# Crystals of space group P3m1: lattice parameter a, density, formation energy and minimum direct gap

This table covers 10 crystals of space group P3m1. It shows the lattice parameter a, density, formation energy and minimum direct gap of each. The values were computed with LDA, using ABINIT.

| crystal | a (Å) | density (g/cm³) | formation energy (eV/atom) | minimum direct gap (eV) |
|---|---|---|---|---|
| Si5Ge | 3.84 | 3.0 | 0.0057 | 1.414 |
| Mg3ZnSe4 | 4.09 | 3.9 | −1.0810 | 1.856 |
| MgCdSe2 | 4.21 | 4.7 | −0.8925 | 1.254 |
| GaAlN2 | 3.12 | 4.9 | −1.2986 | 3.145 |
| InAlSb2 | 4.42 | 5.2 | −0.1008 | 0.467 |
| ScGa5N6 | 3.19 | 5.8 | −0.9842 | 2.296 |
| Ge3TeSeS | 3.93 | 5.8 | −0.2079 | 0.314 |
| AlGa5N6 | 3.14 | 5.8 | −0.9849 | 2.421 |
| Cd2HgS3 | 4.09 | 6.0 | −0.5485 | 0.261 |
| Pb3TeSeS | 4.31 | 8.4 | −0.4909 | 0.265 |

Crystals with a larger minimum direct gap mostly have a smaller lattice parameter a. This is a tendency, not a strict rule. An exception: InAlSb2 has a minimum direct gap of 0.467 eV, above the 0.261 eV of Cd2HgS3. Its lattice parameter a, 4.42 Å, is larger than the 4.09 Å of Cd2HgS3. Split the table by whether the crystals contain gallium. The 3 that do have a mean lattice parameter a of 3.15 Å. The rest have 4.13 Å. Of all crystals here, InAlSb2 has the largest lattice parameter a. Its value is 4.42 Å. The smallest lattice parameter a is that of GaAlN2, at 3.12 Å.